The shear modulus, bulk modulus and formation energy of 15 crystals that contain vanadium were computed at the SevenNet-0 level with SevenNet. The table below collects the results.

| crystal | structure | shear modulus (GPa) | bulk modulus (GPa) | formation energy (eV/atom) |
|---|---|---|---|---|
| VW2N3 | P-6m2 | 92 | 325 | -0.5220 |
| VCrB2 | Cm | 102 | 289 | -0.7522 |
| TaVCN | P3m1 | 91 | 287 | -0.6084 |
| Ti2VCN2 | P-3m1 | 101 | 284 | -1.2494 |
| Zr3VC4 | Pm-3m | 144 | 246 | -0.5646 |
| Nb2VRu3Si3 | Amm2 | 44 | 214 | -0.6390 |
| HfVB2 | P4/mmm | 96 | 207 | -0.0956 |
| TaVC | P3m1 | 78 | 200 | -0.5157 |
| V5CrSi2 | P-4m2 | 57 | 199 | -0.4845 |
| VNiRu2Si2 | Pmc2_1 | 43 | 195 | -0.5322 |
| V5Au | Cmmm | 31 | 189 | -0.0222 |
| Zr2V2WMo | C2/m | 20 | 169 | -0.1427 |
| HfV3Si4Ge4 | C222 | 45 | 149 | -0.3256 |
| VNi4Si10 | R-3m | 24 | 140 | -0.3258 |
| TiVGe4 | F222 | 48 | 127 | -0.3349 |

Crystals with a higher bulk modulus mostly had a lower formation energy. VW2N3 and Nb2VRu3Si3 did not follow this tendency. VW2N3 had the higher bulk modulus of the two (325 GPa against 214 GPa), but its formation energy of -0.5220 eV/atom was higher than the -0.6390 eV/atom of Nb2VRu3Si3.